# Calculated ionisation energy, band gap and electron affinity for films that contain silicon

Below are ionisation energy, band gap and electron affinity for 12 films that contain silicon. Every value comes from LDA calculations done in CP2K 2026.2.

<table>
<tr><th>crystal</th><th>crystal structure</th><th>film</th><th>ionisation energy (eV)</th><th>band gap (eV)</th><th>electron affinity (eV)</th></tr>
<tr><td>TiSiO4(100)</td><td>Cmmm</td><td>6.3 Å</td><td>8.14</td><td>3.20</td><td>4.945</td></tr>
<tr><td>CdSiN2(010)</td><td>Pna2_1</td><td>10.0 Å</td><td>6.01</td><td>1.58</td><td>4.428</td></tr>
<tr><td>SiGeO4(001)</td><td>P2_1/c</td><td>7.0 Å</td><td>7.43</td><td>3.01</td><td>4.425</td></tr>
<tr><td>SiO2(100)</td><td>rutile</td><td>10.6 Å</td><td>9.06</td><td>4.88</td><td>4.185</td></tr>
<tr><td>SiGePbC(11-20)</td><td>P3m1</td><td>3.8 Å</td><td>4.88</td><td>0.76</td><td>4.117</td></tr>
<tr><td>SiGe(100)</td><td>Iba2</td><td>10.2 Å, H-capped</td><td>3.89</td><td>0.22</td><td>3.671</td></tr>
<tr><td>Si3Sn(100)</td><td>Pmma</td><td>6.0 Å, H-capped</td><td>4.62</td><td>0.95</td><td>3.670</td></tr>
<tr><td>MgSiO3(001)</td><td>Pnma</td><td>9.5 Å</td><td>7.13</td><td>3.57</td><td>3.558</td></tr>
<tr><td>SiGe4(100)</td><td>C2/m</td><td>17.1 Å, H-capped</td><td>4.27</td><td>0.80</td><td>3.474</td></tr>
<tr><td>Si3Ge(100)</td><td>Pmn2_1</td><td>3.9 Å, H-capped</td><td>4.97</td><td>2.12</td><td>2.851</td></tr>
<tr><td>SiGe5(100)</td><td>I-4m2</td><td>6.0 Å, H-capped</td><td>4.30</td><td>1.49</td><td>2.813</td></tr>
<tr><td>SiC(10-10)</td><td>P6_3mc</td><td>5.3 Å, H-capped</td><td>5.08</td><td>3.20</td><td>1.876</td></tr>
</table>

The highest ionisation energy in the table belongs to SiO2(100) (9.06 eV), the lowest ionisation energy to SiGe(100) (3.89 eV). As a rule, though with exceptions, the band gap is larger in crystals whose ionisation energy is higher. Compared with SiGe5(100), SiGePbC(11-20) has a higher ionisation energy, 4.88 eV against 4.30 eV, and nevertheless a smaller band gap, 0.76 eV against 1.49 eV. Averaged over the 4 crystals that contain oxygen, the ionisation energy is 7.94 eV. The remaining crystals average 4.75 eV.